Crystals that contain hafnium: mean nearest-neighbour distance and formation energy

We calculated mean nearest-neighbour distance and formation energy for 21 crystals that contain hafnium with LDA, using SIESTA. The table gives the results. The mean atomic mass is not a calculated result but follows from the formula.

\begin{tabular}{lrrrr}
\hline
crystal & structure & mean nearest-neighbour distance (Å) & formation energy (eV/atom) & mean atomic mass (u) \\
\hline
HfO2 & P2\_1/c & 2.0520 & -4.032 & 70.2 \\
Sr2HfRuO6 & P4/mcc & 2.0952 & -3.162 & 55.1 \\
HfGeO4 & I4\_1/amd & 1.8084 & -2.946 & 52.5 \\
Hf2In2O7 & C2/m & 1.9773 & -2.825 & 63.5 \\
HfNb3S4O4 & Cmmm & 2.1648 & -2.217 & 54.1 \\
Hf3CN2 & C2/m & 2.2410 & -2.020 & 95.9 \\
Hf4AlN3 & P6\_3/mmc & 2.2981 & -1.939 & 97.9 \\
HfW3S4O4 & Cmmm & 2.1265 & -1.736 & 76.9 \\
Zr2HfS6 & P-3m1 & 2.5186 & -1.684 & 61.5 \\
Hf2MoSnS8 & P3m1 & 2.4977 & -1.223 & 69.0 \\
HfTeS & P6\_3mc & 2.6296 & -1.191 & 112.7 \\
Zr3HfSe8 & P-43m & 2.6427 & -1.150 & 90.3 \\
HfTiSe4 & Cmmm & 2.5304 & -1.114 & 90.4 \\
HfSn2S6 & P-3m1 & 2.5586 & -0.951 & 67.6 \\
HfTe2 & CdI2 type & 2.8448 & -0.821 & 144.6 \\
Hf2VWC4 & C2/m & 2.1592 & -0.678 & 80.0 \\
HfTiSi3Ge & C2 & 2.5802 & -0.588 & 63.9 \\
HfSi & Cmmm & 2.6959 & -0.562 & 103.3 \\
ZrHfV2Si2Ge2 & Pmm2 & 2.6183 & -0.363 & 71.6 \\
SrHfBi4Sb2 & P-4m2 & 3.2357 & -0.233 & 168.2 \\
HfSiC2 & P-4m2 & 1.9811 & 0.011 & 57.6 \\
\hline
\end{tabular}

- SrHfBi4Sb2 has the largest mean nearest-neighbour distance in the table, 3.2357 Å. The smallest mean nearest-neighbour distance, 1.8084 Å, belongs to HfGeO4.
- The mean atomic mass and the mean nearest-neighbour distance largely follow each other: a higher mean atomic mass usually comes with a larger mean nearest-neighbour distance.
- One exception is Hf3CN2 compared with HfTiSi3Ge: its mean atomic mass is higher (95.9 u against 63.9 u), but its mean nearest-neighbour distance is smaller (2.2410 Å against 2.5802 Å).
- Hf2In2O7 and HfTiSi3Ge have nearly the same mean atomic mass (63.5 u and 63.9 u) but clearly different mean nearest-neighbour distance (1.9773 Å and 2.5802 Å).